This entry gives outward shift of the neighbours and maximum gap near the Fermi level for 12 point defects in crystals that contain silicon. The values come from PBEsol calculations in VASP 6.6.1.

```json
[
  {"crystal": "SiO2", "crystal structure": "C2", "defect": "O vacancy (site 4 of 5), cell of 23 atoms", "mean outward shift of neighbours (Å)": -0.280, "max. gap near the Fermi level (eV)": 4.79},
  {"crystal": "Mg4SiGeO8", "crystal structure": "P3m1", "defect": "O vacancy (site 4 of 4), cell of 27 atoms", "mean outward shift of neighbours (Å)": -0.261, "max. gap near the Fermi level (eV)": 2.79},
  {"crystal": "Ga2Si2O7", "crystal structure": "C2/m", "defect": "Si-on-Ga antisite, cell of 33 atoms", "mean outward shift of neighbours (Å)": -0.242, "max. gap near the Fermi level (eV)": 3.47},
  {"crystal": "Si3SnO8", "crystal structure": "Cmmm", "defect": "O vacancy (next to 1 O, 2 Si and 1 Sn), cell of 23 atoms", "mean outward shift of neighbours (Å)": -0.213, "max. gap near the Fermi level (eV)": 2.89},
  {"crystal": "SiC", "crystal structure": "P6_3mc", "defect": "C-on-Si antisite (site 2 of 2), cell of 32 atoms", "mean outward shift of neighbours (Å)": -0.188, "max. gap near the Fermi level (eV)": 1.37},
  {"crystal": "SnSiO4", "crystal structure": "Cmmm", "defect": "O vacancy (next to 1 Si and 2 Sn), +2% biaxial strain in the (001) plane, cell of 23 atoms", "mean outward shift of neighbours (Å)": -0.090, "max. gap near the Fermi level (eV)": 2.13},
  {"crystal": "Si5Ge", "crystal structure": "I-4m2", "defect": "Si-on-Ge antisite, cell of 30 atoms", "mean outward shift of neighbours (Å)": -0.035, "max. gap near the Fermi level (eV)": 0.46},
  {"crystal": "Si3GeO8", "crystal structure": "Pmmm", "defect": "O vacancy (site 2 of 4), cell of 35 atoms", "mean outward shift of neighbours (Å)": -0.027, "max. gap near the Fermi level (eV)": 2.76},
  {"crystal": "ZnSiN2", "crystal structure": "P3m1", "defect": "N vacancy (next to 1 Si), −0.75% biaxial strain in the (0001) plane, cell of 35 atoms", "mean outward shift of neighbours (Å)": -0.011, "max. gap near the Fermi level (eV)": 0.49},
  {"crystal": "Mg2SiO4", "crystal structure": "spinel", "defect": "Si-on-Mg antisite, cell of 28 atoms", "mean outward shift of neighbours (Å)": 0.082, "max. gap near the Fermi level (eV)": 2.34},
  {"crystal": "Si4Ge5Pb", "crystal structure": "I-4", "defect": "Pb-on-Ge antisite (next to 4 Si), cell of 30 atoms", "mean outward shift of neighbours (Å)": 0.183, "max. gap near the Fermi level (eV)": 0.36},
  {"crystal": "TiSiO4", "crystal structure": "C2/m", "defect": "O vacancy (next to 3 Si), cell of 35 atoms", "mean outward shift of neighbours (Å)": 0.226, "max. gap near the Fermi level (eV)": 2.75}
]
```

Outward shift of the neighbours and maximum gap near the Fermi level tend to move in opposite directions. Where the outward shift of the neighbours is larger, the maximum gap near the Fermi level is mostly smaller. An example that breaks the trend is the O vacancy in TiSiO4, whose outward shift of the neighbours of 0.226 Å is larger than the -0.035 Å of the Si-on-Ge antisite in Si5Ge, but whose maximum gap near the Fermi level of 2.75 eV is larger than the 0.46 eV of the Si-on-Ge antisite in Si5Ge.